### Computed maximum zone-centre phonon frequency without LO shift and minimum direct gap, crystals that contain gallium

I used the unnamed code with PBE to calculate the maximum zone-centre phonon frequency without LO shift and minimum direct gap of the 9 crystals that contain gallium in this table. The mean atomic mass column comes straight from the formula, not from the calculations.

```
crystal                mean atomic mass (u)  max. phonon at Γ, no LO shift (cm⁻¹)  minimum direct gap (eV)
AlGa4InN6 (Cm)                         42.1                                 667.2                      1.5
AlGaIn2O6 (Cm)                         42.2                                 680.3                      1.5
Y3GaN4 (R-3m)                          49.1                                 570.5                      1.4
LaGa2BiO6 (P-3m1)                      58.3                                 691.2                      2.6
CsGaBrF2 (Imm2)                        64.1                                 581.2                      3.2
LaGaBi2O6 (R3)                         72.3                                 553.6                      2.5
Ga2In3As2P3 (Cm)                       72.7                                 334.8                      0.2
GaAuAsCl (I2_12_12_1)                  94.3                                 279.5                      0.6
Ga2CdTe4 (I-4)                        108.9                                 201.6                      1.1
```

On the whole, the maximum zone-centre phonon frequency without LO shift is lower where the mean atomic mass is higher. One pair that does not fit is LaGa2BiO6 (mean atomic mass 58.3 u, maximum zone-centre phonon frequency without LO shift 691.2 cm⁻¹) and AlGa4InN6 (mean atomic mass 42.1 u, maximum zone-centre phonon frequency without LO shift 667.2 cm⁻¹). The mean atomic mass of LaGa2BiO6 is higher, and still its maximum zone-centre phonon frequency without LO shift is higher. LaGa2BiO6 has the highest maximum zone-centre phonon frequency without LO shift in the table, 691.2 cm⁻¹, and Ga2CdTe4 has the lowest maximum zone-centre phonon frequency without LO shift, 201.6 cm⁻¹.